The table below lists the band gap, electron affinity and ionisation energy of 9 films that contain lithium, calculated with PBE in SIESTA 5.4.2.

| crystal | crystal structure | film | band gap (eV) | electron affinity (eV) | ionisation energy (eV) |
|---|---|---|---|---|---|
| LiMnAsO4(100) | I-4 | 5.0 Å | 1.0 | 3.890 | 4.93 |
| LiTaO3(11-20) | R3c | 7.7 Å | 3.0 | 3.851 | 6.88 |
| LiNbO3(10-11) | R-3 | 4.3 Å | 3.1 | 3.753 | 6.90 |
| LiBeAs(100) | P4/nmm | 9.4 Å | 1.1 | 3.120 | 4.19 |
| Li3LaSbP(11-20) | P3m1 | 8.9 Å | 0.8 | 2.785 | 3.57 |
| LiCuSi4N6(110) | – | 9 Å, Cu at the surface | 2.5 | 2.732 | 5.26 |
| CaLiAs(10-10) | P-62m | 12.4 Å | 1.1 | 1.371 | 2.43 |
| LiH(110) | rock salt | 18.3 Å | 3.0 | 1.218 | 4.17 |
| Na2Li8O5(111) | – | 13 Å, Na at the surface | 0.6 | 0.360 | 0.97 |

The electron affinity ranges from 0.360 eV for Na2Li8O5(111) to 3.890 eV for LiMnAsO4(100). Crystals with a larger electron affinity tend to have a higher ionisation energy as well. One departure from the trend involves LiMnAsO4(100) and LiNbO3(10-11): LiMnAsO4(100) has the larger electron affinity of the two (3.890 eV versus 3.753 eV) but the lower ionisation energy (4.93 eV versus 6.90 eV).